### Calculated defect formation energy, maximum shift of a host atom and outward shift of the neighbours for point defects in crystals that contain lead

What you see in the table are the defect formation energy, maximum shift of a host atom and outward shift of the neighbours of 11 point defects in crystals that contain lead, calculated with PBEsol using the unnamed code.

```
crystal	crystal structure	defect	defect formation energy (eV)	max. shift of a host atom (Å)	mean outward shift of neighbours (Å)
Ge11Pb	P3m1	Ge vacancy (site 3 of 11), cell of 47 atoms	-0.1	2.33	-0.607
ScTaPb2O6	Amm2	Pb vacancy, cell of 29 atoms	4.0	0.65	0.240
GePbC2	P3m1	Ge vacancy (site 2 of 2), cell of 31 atoms	5.9	0.41	0.254
VPbO3	P4mm	O vacancy (2-fold site), cell of 29 atoms	4.4	0.22	0.180
TaAlPb2O6	Pmm2	O vacancy (site 2 of 5), cell of 39 atoms	5.0	0.20	0.203
Pb7TeSe5S	R3m	Pb vacancy (site 5 of 7), cell of 41 atoms	2.1	0.12	0.069
Pb4TeSe3	Cmmm	Se vacancy (site 2 of 2), cell of 31 atoms	2.3	0.12	-0.036
SnPb6Se6S	R3m	Pb vacancy (site 4 of 6), cell of 41 atoms	1.8	0.12	0.078
CaRuPb2O6	R-3	Ca-on-Pb antisite, cell of 30 atoms	-3.8	0.12	-0.043
Ti4HgPbC2	P-6m2	Ti vacancy (site 1 of 2), cell of 31 atoms	4.2	0.09	0.088
Sn3PbSe4	Pm-3m	Pb-on-Se antisite (next to 6 Sn), cell of 32 atoms	1.9	0.07	0.072
```

- If you scan the outward shift of the neighbours column, the top value belongs to the Ge vacancy in GePbC2 with 0.254 Å and the bottom value to the Ge vacancy in Ge11Pb with -0.607 Å.
- In general, a larger outward shift of the neighbours comes with a higher defect formation energy in this table, with some exceptions.
- The Pb vacancy in SnPb6Se6S and the Se vacancy in Pb4TeSe3 go against the trend. The Pb vacancy in SnPb6Se6S has the larger outward shift of the neighbours of the two (0.078 Å versus -0.036 Å), but its defect formation energy of 1.8 eV is lower than the 2.3 eV we get for the Se vacancy in Pb4TeSe3.

Each defect is neutral, and its energy is given for atoms exchanged with the pure elements.